### Calculated minimum optical phonon frequency, effective hole mass, effective electron mass and density for crystals of three elements

Below are 9 crystals of three elements with their minimum optical phonon frequency, effective hole mass, effective electron mass and density. All values were calculated with PBE using the unnamed code.

| crystal | min. optical phonon at Γ (cm⁻¹) | hole mass (mₑ) | electron mass (mₑ) | density (g/cm³) |
|---|---|---|---|---|
| V2In4O7 (P-3m1) | -26.2 | 0.274 | 0.85 | 4.68 |
| MgCdTe2 (P-4m2) | 44.5 | 0.284 | 0.12 | 4.60 |
| Al5As3P2 (R3m) | 55.5 | 0.305 | 0.34 | 3.12 |
| ZnPbTe2 (R3m) | 22.0 | 0.426 | 0.42 | 5.78 |
| LuScO3 (R-3c) | -237.8 | 0.812 | 0.64 | 6.50 |
| ScGaO3 (R-3c) | -75.3 | 0.950 | 0.40 | 4.53 |
| K3IBr2 (P-3m1) | 43.6 | 1.536 | 0.38 | 2.77 |
| Hf2Sn3O10 (Cmmm) | 59.5 | 1.805 | 0.32 | 7.60 |
| In2MoO6 (P4_2/mnm) | 53.4 | 2.078 | 0.57 | 6.12 |

Where the minimum optical phonon frequency is higher, the effective electron mass is mostly smaller. Compare Al5As3P2 with MgCdTe2: the minimum optical phonon frequency is 55.5 cm⁻¹ against 44.5 cm⁻¹, so higher for Al5As3P2, while the effective electron mass of Al5As3P2 is larger, 0.34 mₑ against 0.12 mₑ. Of all the entries, Hf2Sn3O10 has the highest minimum optical phonon frequency, at 59.5 cm⁻¹. The lowest minimum optical phonon frequency, -237.8 cm⁻¹, is found for LuScO3. The table gives phonon frequencies. Imaginary frequencies appear as negative values and show that the structure is not stable in this form.